# Calculated mean nearest-neighbour distance and band gap for crystals of space group I-42m

The table lists the mean nearest-neighbour distance and band gap of 6 crystals of space group I-42m, calculated with LDA in SIESTA 5.4.2. Unlike the other columns, the mean atomic mass follows directly from the formula.

```
crystal       mean atomic mass (u)  mean nearest-neighbour distance (Å)  band gap (eV)
In2Ag7Au5Sn2                137.94                                 2.90           0.00
In4SbAsP2                    89.74                                 2.60           0.00
Al4SbAsP2                    45.82                                 2.43           0.80
Ga4SbAsP2                    67.19                                 2.42           0.64
LiMg2GaS4                    31.69                                 2.34           3.18
BaCaZr2O6                    45.59                                 2.18           3.70
```

A larger mean nearest-neighbour distance tends to go with a smaller band gap. Compare Al4SbAsP2 with Ga4SbAsP2: Al4SbAsP2 has the larger mean nearest-neighbour distance (2.43 Å versus 2.42 Å) but the larger band gap (0.80 eV versus 0.64 eV). The series Al4SbAsP2 2.43 Å, Ga4SbAsP2 2.42 Å, In4SbAsP2 2.60 Å replaces one element by the next member of its group, and the mean nearest-neighbour distance changes direction along the way.